**Results for crystals of three elements: volumes per atom**

Listed below are 14 crystals of three elements with their volumes per atom, as obtained from PBEsol calculations in GPAW. The mean atomic mass listed in the table follows from the formula of each crystal rather than from the computed results.

| crystal | structure | mean atomic mass (u) | volume per atom (Å³) |
|---|---|---|---|
| BaScO3 | cubic perovskite | 46.1 | 14.313 |
| TaNbMo2 | Heusler | 116.4 | 16.298 |
| Mg6As3P | R-3m | 40.2 | 22.871 |
| WMo3N4 | C2/m | 66.0 | 9.804 |
| NbMoAs4 | P2/m | 81.4 | 17.143 |
| Ti2SiGe3 | P2/c | 57.0 | 15.085 |
| GaAl3As4 | Pmm2 | 56.3 | 22.985 |
| Rb4PF | P-6m2 | 65.3 | 32.309 |
| TiNiGe | Pnma | 59.7 | 13.520 |
| ZrAsP | Pmc2_1 | 65.7 | 17.423 |
| FePt3Si4 | R3 | 94.2 | 13.469 |
| PdPtS2 | P-3m1 | 91.4 | 16.090 |
| Ni8SiGe3 | P-6m2 | 59.6 | 11.264 |
| AuBiSe2 | P3m1 | 141.0 | 28.695 |

The volume per atom ranges from 9.804 Å³ for WMo3N4 to 32.309 Å³ for Rb4PF. The mean atomic mass and the volume per atom appear to be unrelated for the crystals listed here.